PBEsol calculations in the unnamed code give the density, elastic constant C13 and product of resistivity and mean free path of the 10 crystals of three elements listed here.

```json
[
  {"crystal": "ZrWN", "structure": "P3m1", "density (g/cm³)": 11.7, "C13 (GPa)": 178.81, "resistivity × mean free path (×10⁻¹⁶ Ω m²)": 13.4},
  {"crystal": "InCu2N", "structure": "R-3m", "density (g/cm³)": 8.0, "C13 (GPa)": 85.95, "resistivity × mean free path (×10⁻¹⁶ Ω m²)": 8.6},
  {"crystal": "Ti2GaN", "structure": "R3m", "density (g/cm³)": 5.9, "C13 (GPa)": 99.73, "resistivity × mean free path (×10⁻¹⁶ Ω m²)": 15.1},
  {"crystal": "Al4CuRu", "structure": "I422", "density (g/cm³)": 5.0, "C13 (GPa)": 62.85, "resistivity × mean free path (×10⁻¹⁶ Ω m²)": 9.7},
  {"crystal": "HfCu2Si2", "structure": "I4/mmm", "density (g/cm³)": 8.7, "C13 (GPa)": 123.37, "resistivity × mean free path (×10⁻¹⁶ Ω m²)": 21.2},
  {"crystal": "Sc2GaC2", "structure": "I4/mmm", "density (g/cm³)": 4.6, "C13 (GPa)": 56.94, "resistivity × mean free path (×10⁻¹⁶ Ω m²)": 13.9},
  {"crystal": "TiNb2Al", "structure": "P4/mmm", "density (g/cm³)": 6.5, "C13 (GPa)": 113.02, "resistivity × mean free path (×10⁻¹⁶ Ω m²)": 9.6},
  {"crystal": "Al3CuPt", "structure": "P3m1", "density (g/cm³)": 7.4, "C13 (GPa)": 71.79, "resistivity × mean free path (×10⁻¹⁶ Ω m²)": 16.1},
  {"crystal": "TiAlIr", "structure": "I4mm", "density (g/cm³)": 10.1, "C13 (GPa)": 152.26, "resistivity × mean free path (×10⁻¹⁶ Ω m²)": 14.8},
  {"crystal": "In2AuPd2", "structure": "P3m1", "density (g/cm³)": 11.2, "C13 (GPa)": 77.20, "resistivity × mean free path (×10⁻¹⁶ Ω m²)": 11.0}
]
```

The highest elastic constant C13 in the table belongs to ZrWN, 178.81 GPa, the lowest to Sc2GaC2, 56.94 GPa. A higher density tends to go with a higher elastic constant C13. Against this tendency, In2AuPd2 has a higher density than TiNb2Al (11.2 g/cm³ against 6.5 g/cm³) and yet a lower elastic constant C13 (77.20 GPa against 113.02 GPa).